Longitudinal speed of sound, Debye temperature and mean nearest-neighbour distance calculated for crystals of space group R3m

In this example, 7 crystals of space group R3m are compared. Their longitudinal speed of sound, Debye temperature and mean nearest-neighbour distance were calculated with LDA, using CP2K.

```
crystal	longitudinal speed of sound (km/s)	elastic Debye temperature (K)	mean nearest-neighbour distance (Å)
GaAlAs2	5.4	364.4	2.4486
Zn2TeSe	4.2	254.4	2.4691
Cs2CdSeSO6	3.9	266.9	1.9578
Ge4Te3Se	3.8	257.2	2.7069
Cd2TeSe	3.5	173.4	2.6605
BiSb7	3.3	204.2	2.9093
Hg2TeSe	2.9	140.5	2.6747
```

The highest longitudinal speed of sound in the table is found for GaAlAs2 (5.4 km/s), and the lowest longitudinal speed of sound for Hg2TeSe (2.9 km/s). In general, the Debye temperature tends to be higher where the longitudinal speed of sound is higher. This is a tendency, not a strict rule.

An exception to this tendency is formed by Zn2TeSe and Cs2CdSeSO6. The longitudinal speed of sound of Zn2TeSe is higher (4.2 km/s against 3.9 km/s), yet its Debye temperature (254.4 K) is lower than that of Cs2CdSeSO6 (266.9 K). A single element is replaced by the next one down its group in the series Zn2TeSe 4.2 km/s, Cd2TeSe 3.5 km/s, Hg2TeSe 2.9 km/s. At each step, the longitudinal speed of sound falls.